The values in this table are calculated electron affinity, band gap and ionisation energy for 6 films with (010) faces that contain oxygen, obtained with WC as implemented in GPAW. The crystal structures were relaxed beforehand with PBEsol.

\begin{tabular}{lrrrrr}
\hline
crystal & crystal structure & film & electron affinity (eV) & band gap (eV) & ionisation energy (eV) \\
\hline
GeSnO4(010) & Cmmm & 6.6 Å & 6.33 & 1.281 & 7.6 \\
TiO2(010) & Pbca & 13.8 Å & 5.63 & 2.173 & 7.8 \\
Zn3CdO4(010) & Cm & 8.3 Å & 4.95 & 0.988 & 5.9 \\
Ta2O5(010) & – & 13 Å, O at the surface & 4.91 & 0.740 & 5.6 \\
NaLiAl2O4(010) & C2/m & 7.1 Å & 2.11 & 3.181 & 5.3 \\
HfO2(010) & P2\_1/c & 10.3 Å & 1.70 & 1.923 & 3.6 \\
\hline
\end{tabular}

- The highest ionisation energy in the table belongs to TiO2(010), at 7.8 eV, and the lowest to HfO2(010), at 3.6 eV.
- The ionisation energy and the electron affinity tend to rise together: a higher ionisation energy usually goes with a larger electron affinity.
- The tendency does not hold for TiO2(010) and GeSnO4(010). Although the ionisation energy of TiO2(010), 7.8 eV, is higher than that of GeSnO4(010), 7.6 eV, its electron affinity of 5.63 eV is smaller than the 6.33 eV of GeSnO4(010).